Crystals that contain strontium: formation energy, band gap and volume per atom

The following table covers 14 crystals that contain strontium. The formation energy, band gap and volume per atom given there were calculated in VASP with LDA.

```
crystal,structure,formation energy (eV/atom),band gap (eV),volume per atom (Å³)
SrSi,Cmcm,-0.553,0.000,26.027
Sr6SnPbO2,P4/mmm,-1.717,0.000,25.676
Sr2TiNbSe6,P-3m1,-1.317,0.000,23.395
SrLaAuSi3,Amm2,-0.712,0.000,21.915
SrLa3Si8,C222,-0.652,0.000,20.862
Sr2ZrHfS2O4,I4/m,-3.037,2.510,16.342
SrCaO2,R-3m,-3.229,3.140,14.719
SrLa2HfO6,P2_1/c,-3.744,4.397,14.649
Sr2ZrPbO6,Fm-3m,-2.837,2.758,14.363
SrCaZr2O6,P4/mmm,-3.583,3.277,13.649
Sr2HfNbO6,P4/mmm,-3.502,0.000,13.055
Sr2AgSbO6,I4/m,-2.118,0.806,12.940
Sr2CuWO6,Fm-3m,-2.604,0.000,11.933
Sr2CaRu3O9,Cmmm,-2.154,0.000,11.482
```

There is a general tendency for the formation energy to be lower where the band gap is larger. For Sr2AgSbO6 and Sr2HfNbO6 the tendency is reversed. The band gap is 0.806 eV for Sr2AgSbO6 and 0.000 eV for Sr2HfNbO6, while the formation energy is −2.118 eV/atom and −3.502 eV/atom, so that the formation energy of Sr2AgSbO6 is higher despite its larger band gap. The mean formation energy is −0.639 eV/atom for the 3 crystals that contain silicon, against −2.713 eV/atom for the rest.